Computed maximum zone-centre phonon frequency without LO shift, refractive index, volume per atom and minimum direct gap of crystals that contain hafnium

For 6 crystals that contain hafnium, the maximum zone-centre phonon frequency without LO shift, refractive index, volume per atom and minimum direct gap were calculated at the LDA level in Quantum ESPRESSO. The results are tabulated below.

| crystal | structure | max. phonon at Γ, no LO shift (cm⁻¹) | long-wavelength refractive index | volume per atom (Å³) | minimum direct gap (eV) |
|---|---|---|---|---|---|
| Li2HfO3 | C2/m | 668 | 1.9 | 10.2 | 4.669 |
| HfSnO4 | Cmmm | 778 | 2.1 | 12.1 | 2.432 |
| HfTiO4 | I-4m2 | 703 | 2.3 | 12.3 | 2.541 |
| HfBN2Cl | I-4m2 | 1682 | 2.5 | 13.0 | 3.172 |
| SrHfO3 | cubic perovskite | 624 | 2.1 | 13.5 | 4.016 |
| HfPtGe | half-Heusler | 186 | 4.1 | 18.6 | 1.353 |

Of all entries, HfPtGe had the largest volume per atom (18.6 Å³) and Li2HfO3 the smallest (10.2 Å³). Crystals with a higher refractive index generally had a larger volume per atom as well. The trend did not hold for HfTiO4 compared with SrHfO3. Although HfTiO4 had the higher refractive index (2.3 versus 2.1), its volume per atom (12.3 Å³) was smaller than that of SrHfO3 (13.5 Å³).